## Band gaps of crystals of space group P3_221

We calculated the band gaps of 11 crystals of space group P3_221. The method was HSE06, and the runs were done in VASP 6.6.1. All structures had already been relaxed with PBE. The values here were calculated on those structures. The mean atomic mass needs no calculation of this kind. You can read it off the formula.

```
crystal  band gap (eV)  mean atomic mass (u)
AlNO4             7.40                  17.5
SiO2              7.52                  20.0
AlPO4             7.43                  20.3
TiO2              4.88                  26.6
AlAsO4            5.67                  27.7
AlSbO4            4.42                  35.5
AlBiO4            2.80                  50.0
SnO2              3.41                  50.2
Se                1.72                  79.0
CdSe              0.84                  95.7
Te                0.61                 127.6
```

Now compare the band gap with the mean atomic mass. Crystals whose band gap is larger mostly have a lower mean atomic mass. This is a tendency, not a strict rule. Not every pair follows this. For SiO2, the band gap is 7.52 eV, above the 7.40 eV of AlNO4. But the mean atomic mass of SiO2 is 20.0 u, which is higher than the 17.5 u of AlNO4. Group the crystals. The 8 that contain oxygen have a mean band gap of 5.44 eV. The remaining ones have a mean of 1.06 eV. Take this series: AlNO4 7.40 eV, AlPO4 7.43 eV, AlAsO4 5.67 eV, AlSbO4 4.42 eV, AlBiO4 2.80 eV. One element steps down its group. The band gap goes up at some steps and down at others.